**Values of formation energy, volume per atom and band gap for a set of crystals that contain bismuth**

Here we have 16 crystals that contain bismuth. For each one the table gives the formation energy, volume per atom and band gap. These are calculated values, from optPBE-vdW runs in VASP.

| crystal | structure | formation energy (eV/atom) | volume per atom (Å³) | band gap (eV) |
|---|---|---|---|---|
| Ba2ScBiO6 | R-3 | −2.68 | 15.2 | 1.561 |
| Sr2ScBiO6 | R-3 | −2.67 | 14.4 | 1.862 |
| Ca2ScBiO6 | R-3 | −2.66 | 13.7 | 2.031 |
| TaBiO4 | P2/c | −2.44 | 13.8 | 2.739 |
| TaNbBi2O8 | P2 | −2.40 | 13.7 | 2.410 |
| NbBiO4 | P2/c | −2.36 | 13.6 | 2.299 |
| La2BiTe | I4_1/amd | −1.38 | 35.9 | 0.000 |
| La2BiN | P4/nmm | −1.37 | 28.1 | 0.000 |
| ScGe2BiS5 | R3m | −0.83 | 24.0 | 0.190 |
| ScGe2BiSe5 | R3m | −0.68 | 26.8 | 0.213 |
| ScGe2BiTe5 | P3m1 | −0.44 | 31.0 | 0.685 |
| ScGe2BiTe5 | R3m | −0.44 | 32.0 | 0.152 |
| Bi4SeS | P-3m1 | −0.19 | 31.5 | 0.000 |
| ZnInBiTe | R3m | −0.16 | 35.5 | 0.000 |
| AgBi3As2Te2 | P-4m2 | 0.10 | 38.1 | 0.000 |
| Zn2SiSnBi4 | I-4 | 0.14 | 34.3 | 0.000 |

- A rough rule holds in this set. A larger band gap tends to come with a smaller volume per atom. Treat it as a tendency only.
- Here is a case that breaks the rule. ScGe2BiTe5 (R3m) has a band gap of 0.152 eV, La2BiN one of 0.000 eV. So the band gap is larger for ScGe2BiTe5 (R3m). Its volume per atom is 32.0 Å³, though, and that is larger than 28.1 Å³ for La2BiN.
- Take the series ScGe2BiS5 0.190 eV, ScGe2BiSe5 0.213 eV, ScGe2BiTe5 (R3m) 0.152 eV. One element is swapped for the next one down its group. The band gap changes, but not in one direction.
- In this table, 6 crystals contain oxygen. Their mean band gap is 2.150 eV. The remaining crystals average 0.124 eV.